Computed volume per atom and density for a set of crystals of three elements

In this example we consider 14 crystals of three elements. For each of them the volume per atom and density were calculated at the PET-OMat-S level using UPET 0.3.1, and the results are collected in the following table.

```
crystal,structure,volume per atom (Å³),density (g/cm³)
Cs2PdI6,I4/mmm,44.613,4.69
AlInAs2,Pmc2_1,26.355,4.59
Ga4SbP3,P-43m,23.000,4.45
ZrCuSn2,P4/nmm,20.380,7.99
TiAgGe,I4/mmm,17.121,7.38
Nb3Al2Mo3,R32,16.504,7.80
AlNiCu,Pmmm,14.383,5.74
VNi3Si8,Cmmm,13.808,4.53
MnPdSi,P-62m,13.566,7.73
ZrTi7N4,Cm,12.938,5.16
AlCo2Si,P2_1,11.404,6.30
NbV2B3,I4/mmm,10.783,5.83
TiMoC2,P-3m1,10.673,6.53
Sc3Al2N5,R-3m,10.296,4.17
```

The volume per atom ranges from 10.296 Å³ for Sc3Al2N5 to 44.613 Å³ for Cs2PdI6. Knowing the density of a crystal in this table does not allow a reliable guess at its volume per atom. The density of a crystal is its mean atomic mass divided by its volume per atom. With the mass in u and the volume in Å³, multiplying the result by 1.6605 gives the density in g/cm³.